Listed are 12 crystals that contain antimony with their volume per atom, density and formation energy, as calculated with rev-vdW-DF2 in Quantum ESPRESSO. The mean atomic mass is derived from the formula rather than computed.

\begin{tabular}{lrrrrr}
\hline
crystal & structure & mean atomic mass (u) & volume per atom (Å³) & density (g/cm³) & formation energy (eV/atom) \\
\hline
BiSbTe2Se & C2/m & 133 & 31.841 & 6.9 & -0.2399 \\
BiSbSe3 & R3m & 114 & 28.070 & 6.7 & -0.3197 \\
AlCuSb4Te8 & C2/m & 114 & 29.538 & 6.4 & -0.1248 \\
GeSb4Te7 & P-3m1 & 121 & 31.558 & 6.4 & -0.1218 \\
Ge2SbAsTe5 & P3m1 & 109 & 28.851 & 6.3 & -0.0787 \\
Ge2Sb2Te5 & P3m1 & 114 & 30.294 & 6.3 & -0.1022 \\
WSbS3 & P3m1 & 80 & 22.395 & 6.0 & -0.1066 \\
Sb8Se9 & R-3m & 99 & 27.735 & 5.9 & -0.2282 \\
GeSb2Se4 & R3m & 90 & 26.053 & 5.8 & -0.2440 \\
Ge2Sb2Se5 & P-3m1 & 87 & 25.149 & 5.7 & -0.2593 \\
Ga3B3Sb2N4 & P3m1 & 45 & 14.834 & 5.0 & 0.3713 \\
GaGe2SbS5 & P3m1 & 55 & 20.754 & 4.4 & -0.4165 \\
\hline
\end{tabular}

The volume per atom ranges from 14.834 Å³ for Ga3B3Sb2N4 to 31.841 Å³ for BiSbTe2Se. In most cases, the volume per atom increases as the mean atomic mass does. Against this tendency, BiSbSe3 has a higher mean atomic mass than Ge2SbAsTe5 (114 u against 109 u) and still a smaller volume per atom (28.070 Å³ against 28.851 Å³). The 5 crystals that contain tellurium have a mean volume per atom of 30.416 Å³, the others one of 23.570 Å³. These results say nothing about whether each crystal can be made, and some of them exist only as calculated structures.